# Band gap, ionisation energy and electron affinity of films that contain germanium

This covers 8 films that contain germanium. For each one the table gives band gap, ionisation energy and electron affinity, calculated with RPBE in SIESTA 5.4.2. Before these runs, the structures were relaxed with a different method, PBE.

| crystal | crystal structure | film | band gap (eV) | ionisation energy (eV) | electron affinity (eV) |
|---|---|---|---|---|---|
| GeSnN2(010) | Ima2 | 7.8 Å | 1.2 | 4.408 | 3.3 |
| SiGe(11-20) | P3m1 | 7.9 Å, H-capped | 1.4 | 4.552 | 3.2 |
| Ge5C(100) | Imm2 | 3.8 Å | 0.7 | 4.591 | 3.8 |
| GeSn(110) | zinc blende | 4.4 Å, H-capped | 1.6 | 4.855 | 3.2 |
| Si3Ge2Sn(11-20) | P3m1 | 4.1 Å, H-capped | 2.2 | 4.974 | 2.8 |
| SiGeN2O(010) | Cm | 6.0 Å | 1.8 | 6.263 | 4.5 |
| Ge2N2O(010) | Cmc2_1 | 8.8 Å | 1.6 | 6.369 | 4.7 |
| LiGeBO4(100) | I-4 | 6.8 Å | 3.4 | 6.961 | 3.5 |

The largest band gap in the table belongs to LiGeBO4(100) (3.4 eV). The smallest belongs to Ge5C(100) (0.7 eV). Crystals with a higher ionisation energy mostly have a larger band gap as well. It's a tendency, not a rule. Si3Ge2Sn(11-20) and Ge2N2O(010) are a counterexample. With 6.369 eV against 4.974 eV, Ge2N2O(010) has the higher ionisation energy. But its band gap is smaller: 1.6 eV, against 2.2 eV for Si3Ge2Sn(11-20). Of these crystals, 3 contain oxygen. Their mean band gap is 2.3 eV, against 1.4 eV for the rest.